The surface energy and minimum direct gap shown for these 8 films with (10-10) faces are calculated values, obtained with r2SCAN in GPAW 26.7.0.

```
crystal         crystal structure    film  surface energy (J/m²)  minimum direct gap (eV)
AlN(10-10)               wurtzite  13.5 Å                    2.4                     3.38
AlInO3(10-10)            P6_3/mmc   8.5 Å                    1.1                     2.08
ZnS(10-10)                 P6_3mc  10.9 Å                    0.9                     1.44
BeS(10-10)               wurtzite  17.7 Å                    0.6                     4.57
InSb(10-10)              wurtzite  15.9 Å                    0.4                     0.66
LiAgCl2(10-10)               R-3m   7.5 Å                    0.3                     2.74
ZnSe(10-10)                P6_3mc   3.4 Å                    0.3                     2.66
Mg4PBr5(10-10)              P-62m  13.6 Å                    0.1                     3.10
```

As far as this table goes, surface energy and minimum direct gap appear unrelated. No other crystal in the table reaches the surface energy of AlN(10-10), 2.4 J/m², and none falls below that of Mg4PBr5(10-10), 0.1 J/m².